**Numerical results for crystals of space group P1: effective electron mass and minimum direct gap**

Calculations with PBE in GPAW 26.7.0 gave the effective electron mass and minimum direct gap of 8 crystals of space group P1, which the table reports. Structural relaxation was done in advance, with PBEsol. Unlike the other columns, the mean atomic mass comes directly from the formula.

| crystal | electron mass (mₑ) | minimum direct gap (eV) | mean atomic mass (u) |
|---|---|---|---|
| SiO2 | 1.8 | 6.46 | 20.0 |
| Si2As3PO14 | 0.5 | 2.79 | 26.8 |
| Mg4HfSi2SnN8 | 0.3 | 2.91 | 35.2 |
| ScAlGa4In2O12 | 0.3 | 2.13 | 38.6 |
| HfSiSnO6 | 0.6 | 3.44 | 46.8 |
| AlGaIn2S6 | 0.3 | 1.47 | 51.9 |
| AlGaIn2Se6 | 0.2 | 0.82 | 80.0 |
| AlGaIn2Te6 | 0.2 | 0.62 | 109.2 |

In most cases, a larger minimum direct gap goes with a larger effective electron mass. Compared with Si2As3PO14, Mg4HfSi2SnN8 has a larger minimum direct gap (2.91 eV against 2.79 eV) but an effective electron mass that is smaller (0.3 mₑ against 0.5 mₑ). This pair runs against the tendency. In the series AlGaIn2S6 1.47 eV, AlGaIn2Se6 0.82 eV, AlGaIn2Te6 0.62 eV, one element moves down a group of the periodic table, and the minimum direct gap falls at every step. The minimum direct gap is largest for SiO2, at 6.46 eV, and smallest for AlGaIn2Te6, at 0.62 eV. A mean minimum direct gap of 1.26 eV is found for the 4 crystals that contain indium, compared with 3.90 eV for the rest.